## Germanium-doped crystals: calculated change in volume per atom, distance to the site's neighbours and substitution energy

The table lists 16 germanium-doped crystals with their change in volume per atom, distance to the site's neighbours and substitution energy, calculated with MACE-MPA-0+D3(BJ) in MACE 0.3.16.

| crystal | crystal structure | defect | change in volume (%) | mean distance to neighbours (Å) | substitution energy (eV) |
|---|---|---|---|---|---|
| AlInCdO4 | R3m | Ge-doped, cell of 28 atoms | 0.9 | 1.8948 | 3.32 |
| SbPO4 | P2_1/m | Ge-doped, cell of 24 atoms | 0.4 | 1.7623 | 3.34 |
| Al3GaIn2N6 | P31m | Ge-doped, cell of 36 atoms | -1.8 | 1.8942 | -0.92 |
| MoSe2 | P6_3/mmc | Ge-doped, cell of 24 atoms | 1.5 | 2.6093 | 3.71 |
| Y3AlN4 | R-3m | Ge-doped, cell of 32 atoms | 4.9 | 2.6155 | 5.86 |
| ScGaBi2O6 | R3 | Ge-doped, cell of 40 atoms | -0.3 | 2.3426 | 0.96 |
| GaIn3O6 | R3 | Ge-doped, cell of 40 atoms | -0.1 | 1.9615 | 0.77 |
| TaAs | I4_1md | Ge-doped, cell of 36 atoms | 0.0 | 2.6090 | 0.66 |
| GaIn3Se3S | P3m1 | Ge-doped, +3% biaxial strain in the (0001) plane, cell of 32 atoms | -0.5 | 2.5647 | 0.86 |
| AlCuO2 | R-3m | Ge-doped, +0.8% biaxial strain in the (0001) plane, cell of 28 atoms | 1.0 | 1.9267 | 4.25 |
| Al3SbAs2 | P3m1 | Ge-doped, cell of 24 atoms | -1.2 | 2.4539 | 0.52 |
| PbTiO3 | P4mm | Ge-doped, cell of 40 atoms | 0.8 | 2.5985 | 0.52 |
| AlSb | zinc blende | Ge-doped, cell of 32 atoms | -0.8 | 2.4889 | 0.69 |
| GaCuSe2 | I-42d | Ge-doped, cell of 32 atoms | 0.2 | 2.4699 | 1.32 |
| HgSe | P3_221 | Ge-doped, cell of 24 atoms | -1.1 | 2.5770 | 1.38 |
| Al2SiO5 | P-1 | Ge-doped, cell of 32 atoms | 0.8 | 1.9429 | 4.85 |

Crystals with a larger change in volume per atom mostly have a higher substitution energy as well. Ge-doped PbTiO3 and Ge-doped HgSe go against this tendency: Ge-doped PbTiO3 has the larger change in volume per atom (0.8 % against -1.1 %), yet its substitution energy, 0.52 eV, is lower than that of Ge-doped HgSe, 1.38 eV.

A mean substitution energy of 0.60 eV holds for the 5 crystals that contain gallium, against 2.65 eV for the rest. Of all entries, Ge-doped Y3AlN4 has the highest substitution energy (5.86 eV) and Ge-doped Al3GaIn2N6 has the lowest (-0.92 eV). Defect energies are given for neutral defects, with atoms exchanged with the pure elements.